Listed are 8 crystals that contain beryllium together with their shear modulus and transverse speed of sound. The numbers come from calculations with PBEsol, run in VASP.

```
crystal             shear modulus (GPa)  transverse speed of sound (km/s)
BeAgSb (P6_3mc)                      23                             1.832
Be2Cd3TeS4 (I-4m2)                   18                             1.982
BeTeO4 (I-4)                         17                             2.153
BeCl2 (P3_121)                       14                             2.577
Ta2Be (I4/mcm)                      115                             2.842
Be4Te3O (P-43m)                      46                             2.978
BeSe (zinc blende)                   54                             3.524
Be5Au (F-43m)                       125                             4.180
```

There is a general tendency for a higher shear modulus to go with a higher transverse speed of sound. Do not expect it to hold for every pair. There are exceptions, BeAgSb among them. Its shear modulus (23 GPa) is higher than that of BeCl2 (14 GPa), while its transverse speed of sound (1.832 km/s) is lower than that of BeCl2 (2.577 km/s).

Among these crystals, 3 contain tellurium. Their mean shear modulus is 27 GPa, while the rest have a mean shear modulus of 66 GPa. Of all entries, Be5Au has the highest shear modulus (125 GPa) and BeCl2 has the lowest shear modulus (14 GPa).